Using VASP with PBEsol, the gap between filled and empty levels and maximum atomic spin moment were calculated for 10 phosphorus vacancies in crystals that contain oxygen, and the results are gathered in the table.

| crystal | crystal structure | defect | gap between filled and empty levels (eV) | max. spin moment of an atom (μB) |
|---|---|---|---|---|
| MoPO5 | P4/n | P vacancy, cell of 27 atoms | 0.000 | 0.10 |
| GaPO4 | I-4 | P vacancy, cell of 29 atoms | 0.047 | 0.20 |
| Sr3P2O8 | R-3m | P vacancy, cell of 51 atoms | 0.834 | 0.21 |
| Ti3Ag2P6TeO24 | R3 | P vacancy (site 2 of 2), cell of 35 atoms | 0.000 | 0.37 |
| MgTi2P2O10 | P2_1/c | P vacancy, cell of 29 atoms | 0.681 | 0.38 |
| CsSbP2O8 | P-3 | P vacancy, cell of 35 atoms | 0.928 | 0.44 |
| VPO5 | C2/m | P vacancy, cell of 27 atoms | 0.483 | 0.51 |
| NbPO5 | P4/nmm | P vacancy, cell of 27 atoms | 0.000 | 0.92 |
| YPO4 | I4_1/amd | P vacancy, cell of 35 atoms | 0.515 | 1.10 |
| FePO3 | R3m | P vacancy, cell of 39 atoms | 0.000 | 3.77 |

The gap between filled and empty levels does not follow the maximum atomic spin moment in any clear way across this set.